Crystals of space group P3m1 that contain bismuth, calculated lattice parameter a, minimum optical phonon frequency and Young's modulus

Using UPET 0.3.1 with PET-OMat-S, we computed the lattice parameter a, minimum optical phonon frequency and Young's modulus of 14 crystals of space group P3m1 that contain bismuth. The table gives the values.

| crystal | a (Å) | min. optical phonon at Γ (cm⁻¹) | Young's modulus (GPa) |
|---|---|---|---|
| AuSnBi | 4.261 | 74 | 21 |
| GaIn2BBi4 | 4.529 | 17 | 36 |
| LaBiS3 | 4.579 | 51 | 36 |
| CuAgSnBi | 4.419 | 67 | 39 |
| In3Bi2P | 4.633 | 18 | 41 |
| Al2InBi3 | 4.659 | 21 | 45 |
| Ga2InBiAs2 | 4.248 | 29 | 46 |
| Ga2In2BiAs3 | 4.281 | 21 | 47 |
| AlGaBi2 | 4.565 | 29 | 50 |
| Al3Bi2As | 4.392 | 33 | 66 |
| MnRhBiAs | 4.060 | 118 | 67 |
| FeRhBiAs | 3.963 | 104 | 78 |
| Al3Ga3BiAs5 | 4.130 | 32 | 81 |
| CoRhBiAs | 3.845 | 101 | 87 |

The Young's modulus ranged from 21 GPa for AuSnBi to 87 GPa for CoRhBiAs. The lattice parameter a and the Young's modulus mostly moved in opposite directions: where the lattice parameter a was larger, the Young's modulus was usually lower. An exception to this was found in Al2InBi3 compared with AuSnBi: 4.659 Å against 4.261 Å for the lattice parameter a, which is larger for Al2InBi3, but 45 GPa against 21 GPa for the Young's modulus, which is higher for Al2InBi3. A similar lattice parameter a did not mean a similar Young's modulus: CuAgSnBi had 4.419 Å and 39 GPa, Al3Bi2As had 4.392 Å and 66 GPa. Averaged over the 3 crystals that contain rhodium, the Young's modulus was 77 GPa. For the remaining crystals the mean was 46 GPa.